Calculated net spin moment per atom, volume per atom and formation energy for crystals that contain europium

Calculated net spin moment per atom, volume per atom and formation energy of 6 crystals that contain europium (PBE+U, VASP). The formula alone gives the mean atomic mass. It is not a calculated result.

```
crystal,structure,net moment per atom (μB),volume per atom (Å³),formation energy (eV/atom),mean atomic mass (u)
EuFe4B4,P4_2/n,0.6,10.55,-0.32,46.51
EuCo9Au4,I4/mcm,0.6,15.06,0.07,105.02
Eu4Ta2O9,P-3m1,1.9,15.69,-3.33,74.25
Eu2MnZn4,P4/nmm,1.6,21.91,-0.10,88.63
NaEu2AlP3,C2/m,2.0,23.65,-0.92,63.83
SrEu9Si6,I4/m,4.0,30.46,-0.43,101.49
```

Crystals with a larger net spin moment per atom mostly have a larger volume per atom. Compared with Eu2MnZn4, Eu4Ta2O9 has the larger net spin moment per atom (1.9 μB against 1.6 μB), yet its volume per atom of 15.69 Å³ is smaller than the 21.91 Å³ of Eu2MnZn4.